The maximum atomic spin moment and degree of spin polarisation near the Fermi level of 9 crystals of two elements were computed with FLEUR, using PW91, and are shown in the following table. Structural relaxation was done beforehand, with PBE. Unlike the other columns, the mean atomic mass is taken from the formula, not from the calculations.

| crystal | structure | max. spin moment of an atom (μB) | mean atomic mass (u) | degree of spin polarisation (%) |
|---|---|---|---|---|
| Ni3Pd | Cmmm | 0.77 | 70.6 | 80 |
| Co3Pd | P-6m2 | 1.83 | 70.8 | 69 |
| CoPd3 | Cu3Au type | 2.11 | 94.5 | 67 |
| FeCo2 | P-3m1 | 2.48 | 57.9 | 62 |
| Fe5Ni | Cmmm | 2.65 | 56.3 | 53 |
| Fe3Cu5 | Pmm2 | 2.63 | 60.7 | 50 |
| Co3Rh | Cmc2_1 | 1.84 | 69.9 | 43 |
| FePt2 | P-3m1 | 3.01 | 148.7 | 35 |
| Fe3Si | Fm-3m | 2.54 | 48.9 | 10 |

On the whole, a larger maximum atomic spin moment goes together with a lower degree of spin polarisation near the Fermi level in this table. Compare FeCo2 with Co3Rh. The maximum atomic spin moment of FeCo2 is larger (2.48 μB against 1.84 μB), while its degree of spin polarisation near the Fermi level is higher (62 % against 43 %), contrary to the tendency. The 5 crystals that contain iron have a mean maximum atomic spin moment of 2.66 μB. For the others, the mean is 1.64 μB. Of the crystals in the table, FePt2 has the largest maximum atomic spin moment (3.01 μB) and Ni3Pd the smallest (0.77 μB).